The defect formation energy and maximum shift of a host atom of 15 point defects in crystals that contain hafnium were calculated with PET-MAD-S 1.6 in UPET 0.3.1 and are tabulated below.

| crystal | crystal structure | defect | defect formation energy (eV) | max. shift of a host atom (Å) |
|---|---|---|---|---|
| Hf2TiCN2 | P-3m1 | Hf vacancy, cell of 23 atoms | 5.336 | 0.117 |
| ZrHfTa2N2 | P4mm | Hf interstitial, cell of 25 atoms | 4.803 | 2.391 |
| Hf2CN | R-3m | Hf vacancy, cell of 27 atoms | 4.664 | 0.137 |
| Zr3HfN4 | Imm2 | Hf vacancy, cell of 31 atoms | 4.498 | 0.128 |
| HfTi2CN2 | P3m1 | Ti vacancy (next to 6 N), +2.4% biaxial strain in the (0001) plane, cell of 23 atoms | 4.241 | 0.113 |
| Hf4CN2 | Cmme | Hf vacancy (next to 4 N), cell of 27 atoms | 3.084 | 0.103 |
| Zr2HfTiN4 | P2/m | N vacancy (next to 1 Hf, 2 Ti and 3 Zr), cell of 31 atoms | 2.952 | 0.071 |
| HfPtSi2 | Pmn2_1 | Hf vacancy, cell of 31 atoms | 2.189 | 0.224 |
| HfNbN2 | Pmma | Nb vacancy, cell of 31 atoms | 2.011 | 0.130 |
| HfTiCN | R3m | C-on-N antisite, cell of 28 atoms | 1.806 | 0.028 |
| HfZn2 | cubic Laves | Zn-on-Hf antisite, cell of 24 atoms | 0.872 | 0.083 |
| Zr3HfNb2N6 | P-6m2 | Zr-on-Hf antisite, cell of 48 atoms | −0.072 | 0.024 |
| HfTiSi4 | F222 | Ti-on-Hf antisite, cell of 36 atoms | −0.178 | 0.068 |
| HfTiN2 | P4/mmm | Ti-on-Hf antisite, cell of 32 atoms | −0.212 | 0.067 |
| Hf3NbN4 | Pm-3m | Hf-on-Nb antisite, cell of 32 atoms | −1.807 | 0.043 |

Maximum shift of a host atom and defect formation energy tend to rise together, a larger maximum shift of a host atom mostly going with a higher defect formation energy. The Hf vacancy in HfPtSi2 departs from this: its maximum shift of a host atom is larger than that of the Hf vacancy in Hf2TiCN2 (0.224 Å against 0.117 Å), yet its defect formation energy is lower (2.189 eV against 5.336 eV). The defect formation energy ranges from −1.807 eV for the Hf-on-Nb antisite in Hf3NbN4 to 5.336 eV for the Hf vacancy in Hf2TiCN2. The 3 crystals that contain niobium have a mean defect formation energy of 0.044 eV, the others one of 2.838 eV.

Defect energies are for neutral defects, with atoms exchanged with the pure elements.